Calculated values of mean nearest-neighbour distance and surface energy for 6 films that contain barium follow. All runs used SevenNet-l3i5 in SevenNet.

| crystal | crystal structure | film | mean nearest-neighbour distance (Å) | surface energy (J/m²) |
|---|---|---|---|---|
| BaPd2As2(100) | I4/mmm | 8.9 Å | 2.67 | 0.45 |
| BaSe(110) | rock salt | 4.7 Å | 3.07 | 0.42 |
| Ba2CaB2O6(100) | C2/m | 4.2 Å | 1.72 | 0.81 |
| BaAgP(11-20) | P6_3/mmc | 6.6 Å | 2.75 | 0.62 |
| BaSrCuO3(010) | Imm2 | 6.0 Å | 2.16 | 0.82 |
| BaAu5(10-10) | P6/mmm | 16.0 Å | 2.88 | 0.60 |

The surface energy ranges from 0.42 J/m² for BaSe(110) to 0.82 J/m² for BaSrCuO3(010). Mean nearest-neighbour distance and surface energy mostly move in opposite directions here. Compare BaAgP(11-20) and BaPd2As2(100): the mean nearest-neighbour distance is 2.75 Å against 2.67 Å, the surface energy 0.62 J/m² against 0.45 J/m², so BaAgP(11-20) combines a larger mean nearest-neighbour distance with a surface energy that is higher.